Calculated elastic constant C13, shear modulus and elastic constant C33 of crystals of space group R32

Here we collect the elastic constant C13, shear modulus and elastic constant C33 of 12 crystals of space group R32. The values come from calculations with PBE, run in VASP 6.6.1.

| crystal | C13 (GPa) | shear modulus (GPa) | C33 (GPa) |
|---|---|---|---|
| SnO2 | 23.9 | 5 | 76 |
| BaSc2B2O7 | 52.5 | 17 | 95 |
| CaZrS3 | 48.7 | 25 | 100 |
| CaHfS3 | 50.0 | 28 | 107 |
| GaInS3 | 45.6 | 24 | 120 |
| AlInS3 | 49.3 | 34 | 135 |
| GeO2 | 38.3 | 13 | 143 |
| YAlO3 | 111.9 | 74 | 225 |
| ScInO3 | 108.2 | 67 | 225 |
| SiO2 | 61.6 | 27 | 228 |
| ZnSnO3 | 94.0 | 50 | 231 |
| ScGaO3 | 116.0 | 77 | 271 |

The elastic constant C13 and the shear modulus tend to rise together. A higher elastic constant C13 usually goes with a higher shear modulus. BaSc2B2O7 and CaZrS3 break the pattern. The elastic constant C13 is 52.5 GPa for BaSc2B2O7 and 48.7 GPa for CaZrS3. The shear modulus is 17 GPa for BaSc2B2O7 and 25 GPa for CaZrS3, so that of BaSc2B2O7 is lower.